**Crystals that contain aluminium, calculated effective hole mass, band gap and effective electron mass**

Logged here are 10 crystals that contain aluminium with their effective hole mass, band gap and effective electron mass, computed at the PBE+D3(BJ) level using GPAW 26.7.0. These runs used structures relaxed previously with PBE. The mean atomic mass given in the table is simply taken from the formula of each crystal.

```
crystal	hole mass (mₑ)	band gap (eV)	mean atomic mass (u)	electron mass (mₑ)
Al2B3As5 (C2)	0.23	1.0	46.10	0.36
Lu2AlGaO6 (R3)	2.40	4.0	54.26	0.37
AlGa3O6 (R3)	1.53	3.0	33.21	0.26
AlAs (wurtzite)	0.27	1.7	50.95	0.18
Al2SbAs (Pmc2_1)	0.22	0.9	62.66	0.13
AlSb (wurtzite)	0.20	1.0	74.37	0.15
LaLuAl2O6 (I-42m)	1.08	3.9	46.38	0.75
Al2B3Sb5 (C2)	0.18	0.7	69.52	0.31
Al4GaInB2P8 (Pm)	0.30	0.8	35.12	0.36
Al2SbAs (Pca2_1)	0.23	1.2	62.66	0.17
```

Where the effective hole mass is larger, the band gap is mostly larger as well, though not in every case. Al4GaInB2P8 goes against this: its effective hole mass is larger than that of Al2B3As5 (0.30 mₑ against 0.23 mₑ), yet its band gap is smaller (0.8 eV against 1.0 eV). Splitting the table, the 3 crystals that contain oxygen average 1.67 mₑ in effective hole mass, and the rest average 0.23 mₑ. Of the crystals listed, Lu2AlGaO6 has the largest effective hole mass, at 2.40 mₑ, whilst Al2B3Sb5 has the smallest, at 0.18 mₑ.

Expect the PBE+D3(BJ) band gaps to fall short of measured values, as they usually do. Whether every crystal here can actually be made is not something these calculations tell us. Some are known only on paper.